Exercise: effective electron mass and band gap for a set of crystals of three elements

We calculated the effective electron mass and band gap for 9 crystals of three elements with LDA in SIESTA 5.4.2. The results are given in the table.

```
crystal   structure  electron mass (mₑ)  band gap (eV)
In3Se2S          Cm                 0.1            0.3
BeHgS2         P3m1                 0.1            0.7
ZnIn2Te4        I-4                 0.1            0.8
NaSrP         P-62m                 0.3            1.2
MgSi2O4        Imma                 0.6            1.2
MgSiAs2      Pna2_1                 0.4            1.5
Na2MgSe2       Ibam                 0.2            2.1
Y3BiCl12      Im-3m                 0.5            3.4
ZnSO4         F-43m                 0.5            5.1
```

Crystals with a larger band gap mostly had a larger effective electron mass as well, though the tendency was not strict. For Na2MgSe2 compared with MgSi2O4, the tendency was reversed. The band gap was 2.1 eV against 1.2 eV, while the effective electron mass was 0.2 mₑ against 0.6 mₑ, so Na2MgSe2 had the larger band gap and still the smaller effective electron mass. The band gap was largest for ZnSO4 and smallest for In3Se2S, with values of 5.1 eV and 0.3 eV.